**Table of shear modulus and longitudinal speed of sound for crystals of space group I4mm**

Below are the shear modulus and longitudinal speed of sound of 11 crystals of space group I4mm. The calculations used PET-OMAD-S as implemented in UPET 0.3.1.

<table>
<tr><th>crystal</th><th>shear modulus (GPa)</th><th>longitudinal speed of sound (km/s)</th></tr>
<tr><td>HfTiNbC3</td><td>167.76</td><td>7.329</td></tr>
<tr><td>ZrHfTiN3</td><td>148.81</td><td>7.012</td></tr>
<tr><td>Zr2VCN2</td><td>140.33</td><td>7.896</td></tr>
<tr><td>GaMoAs</td><td>123.96</td><td>6.009</td></tr>
<tr><td>Zr2Hf2Si4Se3S</td><td>75.97</td><td>5.465</td></tr>
<tr><td>Zr4Ag4Si3Ge5</td><td>64.75</td><td>5.196</td></tr>
<tr><td>CuAgRu</td><td>57.88</td><td>4.848</td></tr>
<tr><td>CaIrSi3</td><td>35.86</td><td>5.047</td></tr>
<tr><td>SrMg2InGe</td><td>26.97</td><td>4.234</td></tr>
<tr><td>K4Mg4Sb3P</td><td>14.87</td><td>3.734</td></tr>
<tr><td>K4Li4Te3S</td><td>13.16</td><td>3.479</td></tr>
</table>

HfTiNbC3 has the highest shear modulus in the table, 167.76 GPa, and K4Li4Te3S has the lowest shear modulus, 13.16 GPa. The longitudinal speed of sound and the shear modulus tend to rise together: a higher longitudinal speed of sound usually comes with a higher shear modulus. The tendency does not hold for Zr2VCN2 and HfTiNbC3. Although Zr2VCN2 has a higher longitudinal speed of sound (7.896 km/s against 7.329 km/s), its shear modulus of 140.33 GPa is lower than the 167.76 GPa of HfTiNbC3. The mean shear modulus is 130.85 GPa among the 3 crystals that contain hafnium and 59.72 GPa among the rest. Not all of these crystals are necessarily possible to make, and calculations of this kind cannot decide this. Some exist only on paper.